**Calculated surface energy and mean nearest-neighbour distance of films with (100) faces**

This table gives calculated surface energy and mean nearest-neighbour distance for 21 films with (100) faces. The method is PBE, and the calculations were done in VASP.

```
crystal          crystal structure    film  surface energy (J/m²)  mean nearest-neighbour distance (Å)
In5As4P(100)                 I-4m2   6.5 Å                   0.51                                2.641
CoSbO4(100)                  I-4m2   3.9 Å                   0.74                                1.905
BaSrCuO3(100)                 C2/m  19.5 Å                   0.42                                2.195
Si2CN4(100)                   Aea2  11.1 Å                   1.21                                1.487
LaNi2P2(100)                I4/mmm   8.0 Å                   1.19                                2.363
NbMo2(100)                    Fmmm   6.4 Å                   3.18                                2.615
TiSiO4(100)                   Cmmm   6.3 Å                   0.35                                1.764
GaAlP2(100)                  P-4m2  17.5 Å                   0.83                                2.367
In4NiAg(100)                  I422   6.8 Å                   0.47                                2.682
Ga2In3As4P(100)               Imm2   4.2 Å                   0.39                                2.501
NaYZnN2(100)                  I4mm   5.3 Å                   1.30                                2.006
BeO(100)                  P4_2/mnm   4.6 Å                   0.49                                1.553
Zn5TeSeS3(100)                Imm2   6.0 Å                   0.34                                2.362
Au3Pd(100)                    C2/m  14.1 Å                   0.91                                2.860
ZrTiPt2Si2(100)             Pmn2_1   5.8 Å                   2.18                                2.506
Sc4InN5(100)                  I4/m  10.8 Å                   1.46                                2.159
Ba2Sb(100)                  I4/mmm   7.9 Å                   0.40                                3.560
Ni2Si(100)                    Pnma  10.0 Å                   1.76                                2.312
Pt3W(100)                   I4/mmm   5.9 Å                   2.39                                2.705
Na2PdAs2(100)                 Cmcm  12.0 Å                   0.29                                2.684
LaAlO3(100)                 I4/mcm   8.1 Å                   1.16                                1.976
```

The surface energy does not follow the mean nearest-neighbour distance in any consistent way here.